Calculations with SevenNet-0 in SevenNet 0.13.0 give the mean nearest-neighbour distance and surface energy of the 11 films that contain silver listed in the table below.

| crystal | crystal structure | film | mean nearest-neighbour distance (Å) | surface energy (J/m²) |
|---|---|---|---|---|
| Al2CuAg(11-20) | R3m | 8.6 Å | 2.571 | 0.903 |
| Al3Ag(010) | C2/m | 7.4 Å | 2.719 | 0.640 |
| Ag2S(100) | Cmcm | 6.9 Å | 2.428 | 0.233 |
| BaAg2S2(11-20) | P-3m1 | 4.4 Å | 2.604 | 0.336 |
| Ba2AgAuBi2(11-20) | P-6m2 | 5.0 Å | 2.940 | 0.389 |
| GaAgO2(10-10) | R-3m | 3.5 Å | 1.984 | 1.410 |
| GaAgSbCl(11-20) | R3m | 6.5 Å | 2.504 | 0.188 |
| InAg3(111) | Cu3Au type | 7.3 Å | 2.975 | 0.577 |
| Cu2AgSn(010) | P2_1/m | 9.0 Å | 2.686 | 0.725 |
| AgPS3(110) | C2/m | 17.0 Å | 2.141 | 0.019 |
| CdAg(110) | CsCl type | 4.7 Å | 3.003 | 0.526 |

Between the surface energy and the mean nearest-neighbour distance no clear relation can be seen in this table. It is useful to split the table. The 3 crystals that contain sulfur average 0.196 J/m² in surface energy, while the others average 0.670 J/m². The surface energy spans a range from 0.019 J/m² for AgPS3(110) up to 1.410 J/m² for GaAgO2(10-10).